### A comparison of band gaps among crystals of space group Pn-3m

The table below lists the band gaps of 7 crystals of space group Pn-3m, calculated with HSE06 in the unnamed code. The structures were not relaxed with the method used for these calculations. They come from an earlier relaxation with PBEsol. The mean atomic mass column needs no calculation, since it is fixed by the formula of each crystal.

```json
[
  {"crystal": "Hg2O", "band gap (eV)": 0.0, "mean atomic mass (u)": 139.06},
  {"crystal": "In2O", "band gap (eV)": 0.0, "mean atomic mass (u)": 81.88},
  {"crystal": "Ag2O", "band gap (eV)": 1.2, "mean atomic mass (u)": 77.25},
  {"crystal": "Cu2Se", "band gap (eV)": 3.0, "mean atomic mass (u)": 68.69},
  {"crystal": "Cu2O", "band gap (eV)": 2.1, "mean atomic mass (u)": 47.70},
  {"crystal": "Na2O", "band gap (eV)": 1.8, "mean atomic mass (u)": 20.66},
  {"crystal": "Li2O", "band gap (eV)": 4.2, "mean atomic mass (u)": 9.96}
]
```

Sorting the table by band gap shows the mean atomic mass mostly decreasing as the band gap increases. Compare Cu2Se and Na2O. The band gap of Cu2Se (3.0 eV) is larger than that of Na2O (1.8 eV), but the mean atomic mass of Cu2Se (68.69 u) is higher than that of Na2O (20.66 u).